The following table contains calculated density and volume per atom for 16 crystals with the cubic perovskite structure. The calculations were done with PBE in VASP 6.6.1. I derived the mean atomic mass from the chemical formula, not from the calculations.

```
crystal  density (g/cm³)  volume per atom (Å³)  mean atomic mass (u)
PtSnSe3              7.3                  25.1                 110.1
ZrCrSb3              5.0                  33.8                 101.7
LiBC3                2.2                   8.0                  10.8
NaRuS3               3.6                  20.6                  44.0
WSbSe3               7.4                  24.3                 108.5
MgPbBr3              5.3                  29.4                  94.2
EuYS3                4.0                  27.8                  67.4
TlRuS3               6.4                  21.0                  80.3
NbInS3               4.4                  22.8                  60.8
ScSnSe3              4.8                  27.6                  80.1
SiSbS3               4.3                  19.1                  49.2
CsBH3                4.5                  10.8                  29.3
MgAuCl3              4.2                  26.1                  65.5
RbCrBr3              4.0                  31.3                  75.4
NaFeCl3              2.6                  23.4                  37.0
GaTeCl3              3.0                  33.7                  60.7
```

Looking at the mean atomic masses and densities together, a higher mean atomic mass is mostly accompanied by a higher density. The tendency does not hold for EuYS3 and CsBH3. The mean atomic mass of EuYS3 is higher (67.4 u, against 29.3 u for CsBH3). Its density is lower (4.0 g/cm³, against 4.5 g/cm³). Although the atoms of EuYS3 are heavier on average, it is the less dense of the two because they take up more room: 27.8 Å³ per atom against 10.8 Å³ for CsBH3.